## Crystals of three elements: band gaps

For 14 crystals of three elements, the table gives the band gaps that HSE06 calculations in VASP yield. Before these calculations, the crystal structures were relaxed with r2SCAN. The calculations do not produce the mean atomic mass. It follows from the formula.

| crystal | structure | mean atomic mass (u) | band gap (eV) |
|---|---|---|---|
| Ta2PtW | Ama2 | 185.2 | 0.00 |
| KCdSb | P4/nmm | 91.1 | 0.43 |
| In4TeS3 | Pm | 85.4 | 1.70 |
| Li2PdH2 | I4/mmm | 24.5 | 0.00 |
| WPbO4 | P2_13 | 75.8 | 5.70 |
| ZrHfO4 | P2_1 | 55.6 | 5.35 |
| TiNiSi | P-62m | 44.9 | 0.00 |
| TaRuO4 | Pmmm | 57.7 | 0.00 |
| TiSnS4 | I-4 | 49.1 | 1.98 |
| LiCu3O2 | Pn-3m | 38.3 | 0.00 |
| FePO4 | Cmcm | 25.1 | 2.45 |
| Al2BP3 | P3m1 | 26.3 | 1.75 |
| YInN2 | P-3m1 | 57.9 | 1.81 |
| TiGeO4 | Pmmm | 30.7 | 3.11 |

We find no clear pattern between the band gap and the mean atomic mass in these crystals. If we average over the 6 crystals that contain oxygen, we obtain a band gap of 2.77 eV. The remaining crystals give 0.96 eV.